The table below holds the defect formation energy, maximum shift of a host atom and gap between filled and empty levels for 7 point defects in crystals that contain hydrogen. All values are computed with r2SCAN in the unnamed code.

\begin{tabular}{lrrrrr}
\hline
crystal & crystal structure & defect & defect formation energy (eV) & max. shift of a host atom (Å) & gap between filled and empty levels (eV) \\
\hline
KLaZnH6 & P3m1 & H vacancy (site 2 of 2), cell of 53 atoms & 1.18 & 0.11 & 0.000 \\
LiH & rock salt & Li vacancy, cell of 53 atoms & 3.51 & 0.13 & 0.000 \\
HC2N3 & Cmc2\_1 & H vacancy, cell of 47 atoms & 2.25 & 0.15 & 1.205 \\
CsCaH3 & R-3m & Ca vacancy, −1\% biaxial strain in the (111) plane, cell of 44 atoms & 7.70 & 0.15 & 0.000 \\
Al5HO8 & P6\_3mc & O vacancy (site 4 of 4), cell of 27 atoms & 7.36 & 0.18 & 4.420 \\
LiH3C3N3ClO3 & R3m & H vacancy, cell of 27 atoms & 2.93 & 0.49 & 1.443 \\
ZnH2O2 & – & O vacancy, sheet, cell of 34 atoms & 3.57 & 1.10 & 2.948 \\
\hline
\end{tabular}

Crystals with a larger maximum shift of a host atom mostly have a larger gap between filled and empty levels as well. Compare the H vacancy in LiH3C3N3ClO3 with the O vacancy in Al5HO8. With 0.49 Å against 0.18 Å, the H vacancy in LiH3C3N3ClO3 has a larger maximum shift of a host atom, yet its gap between filled and empty levels of 1.443 eV is smaller than the 4.420 eV of the O vacancy in Al5HO8. These are neutral defects. Any atom added or removed is taken from or given to the pure element.